The volumes per atom reported here for 8 crystals that contain mercury are calculated values. I obtained them with BLYP, as implemented in SIESTA, and list them in the table. The mean atomic mass follows from the formula and does not depend on the calculations.

```
crystal              volume per atom (Å³)  mean atomic mass (u)
SrCaHgSn (I-4m2)                   32.456                 111.7
Sr3CaHg2Sn2 (P-4m2)                33.679                 117.7
SrCa3Hg2Sn2 (P-4m2)                31.033                 105.8
HgS (P3_121)                       22.744                 116.3
HgBiO2 (P6_3/mmc)                  20.465                 110.4
Sr2HgSn (I4/mmm)                   34.900                 123.6
Ca2HgSn (I4/mmm)                   29.700                  99.9
Na2Li4HgPb (P4/mmm)                21.380                  60.2
```

The calculated volume per atom is smallest for HgBiO2, with 20.465 Å³, and largest for Sr2HgSn, with 34.900 Å³. The volume per atom and the mean atomic mass broadly go together in this table. A larger volume per atom usually comes with a higher mean atomic mass. The trend breaks down for SrCa3Hg2Sn2 relative to HgS. Its volume per atom is larger, at 31.033 Å³ against 22.744 Å³, but its mean atomic mass is lower, at 105.8 u against 116.3 u. Of the crystals in the table, 5 contain tin. Their volume per atom averages 32.354 Å³, against 21.530 Å³ for all others. The present results do not establish that every crystal considered here can be synthesized. Some of them are known only from calculations.